Shear modulus, volume per atom and bulk modulus of crystals that contain arsenic: calculated values

We calculated the shear modulus, volume per atom and bulk modulus of 16 crystals that contain arsenic with LDA, running CP2K, and the values are set out in the table below. The mean atomic mass listed in the table followed from the formula alone, not from the calculations.

```
crystal      structure  shear modulus (GPa)  volume per atom (Å³)  mean atomic mass (u)  bulk modulus (GPa)
Rb2Ca2SbAs        P4mm                11.37                 35.36                  74.6                  23
In2SbAs          P-4m2                24.59                 30.63                 106.6                  52
Al2InSb2As          Cm                31.00                 27.82                  81.2                  57
CdSnAs2          P-4m2                24.11                 27.19                  95.2                  58
Al2Ga2Sb3As        R3m                35.45                 26.57                  79.2                  60
Al2BiAs           P3m1                30.35                 26.34                  84.5                  57
SbAsTeSe2          R3m                32.17                 25.18                  96.4                  52
GaIn2As2P           Cm                34.82                 24.80                  80.0                  66
Al2InAs3         I-4m2                36.95                 23.95                  65.6                  69
Al4SbAs3            Cm                39.54                 23.75                  56.8                  69
GaAl3As4         P-43m                43.51                 22.30                  56.3                  74
In3AsPN           P3m1                28.64                 22.29                  77.4                  76
GaAlAs2           P3m1                43.15                 22.26                  61.6                  74
Ga4SbAsP2          I-4                47.21                 22.13                  67.2                  75
As3P              R-3m                45.46                 19.46                  63.9                  63
Al4AsP3          Pm-3m                48.11                 16.18                  34.5                 104
```

Crystals with a larger volume per atom tended to have a lower shear modulus. An exception was found in Al2Ga2Sb3As and In3AsPN. Although the volume per atom was larger for Al2Ga2Sb3As (26.57 Å³) than for In3AsPN (22.29 Å³), the shear modulus of Al2Ga2Sb3As was higher: 35.45 GPa against 28.64 GPa. With a volume per atom of 22.30 Å³ for GaAl3As4 and 22.29 Å³ for In3AsPN, the two were almost equal in this respect, yet their shear modulus differed clearly, at 43.51 GPa against 28.64 GPa.

Whether every one of these crystals could be made was not settled by such calculations. Some were known only on paper.